## Minimum optical phonon frequency, density and maximum zone-centre phonon frequency without LO shift of crystals that contain silver

We calculated the minimum optical phonon frequency, density and maximum zone-centre phonon frequency without LO shift of 17 crystals that contain silver with PET-OMat-S, using UPET. The results are listed below.

| crystal | structure | min. optical phonon at Γ (cm⁻¹) | density (g/cm³) | max. phonon at Γ, no LO shift (cm⁻¹) |
|---|---|---|---|---|
| TiAgIr2 | P4/mmm | 88.32 | 14.8 | 212 |
| Ag6Au7 | R-3m | 10.02 | 13.6 | 201 |
| AgAu3Sb | P2/m | 16.04 | 12.7 | 144 |
| Ag2Au3Pd4Sn3 | P-3m1 | 23.25 | 12.1 | 146 |
| AgAu2Sn | P-6m2 | 69.37 | 11.5 | 154 |
| InNi3AgBi | P-6m2 | -53.60 | 10.2 | 213 |
| Cu3Ag3Bi2 | Pmm2 | 44.15 | 10.2 | 175 |
| Co2AgSn | Heusler | 153.60 | 9.9 | 216 |
| Ni2CuAg | Amm2 | 73.89 | 9.4 | 249 |
| LiNd2AgBi4 | P-4m2 | 39.30 | 9.2 | 312 |
| Nb3Ag | Cu3Au type | 136.13 | 8.8 | 220 |
| AgSn2Bi2Sb | P-6m2 | -52.01 | 8.7 | 107 |
| NiAgO2 | P6_3/mmc | 40.33 | 6.9 | 572 |
| Li4CuAgBi2 | R3m | 31.99 | 6.8 | 323 |
| AgPdSi2 | Cmcm | 41.47 | 6.8 | 417 |
| ScZr2AgO6 | I-42m | -227.15 | 5.6 | 777 |
| CaAlAgAs2 | Pmmm | -121.38 | 3.9 | 236 |

The density ranges from 3.9 g/cm³ for CaAlAgAs2 to 14.8 g/cm³ for TiAgIr2. Crystals with a higher maximum zone-centre phonon frequency without LO shift mostly have a lower density. The tendency does not hold for TiAgIr2 and AgSn2Bi2Sb. Although TiAgIr2 has a higher maximum zone-centre phonon frequency without LO shift (212 cm⁻¹ against 107 cm⁻¹), its density of 14.8 g/cm³ is higher than the 8.7 g/cm³ of AgSn2Bi2Sb. The maximum zone-centre phonon frequency without LO shift hardly separates TiAgIr2 (212 cm⁻¹) from Co2AgSn (216 cm⁻¹). Their densities, 14.8 g/cm³ and 9.9 g/cm³, are clearly apart.

Negative values in the phonon table mark imaginary frequencies. Such a frequency shows that the structure, as given, is not stable.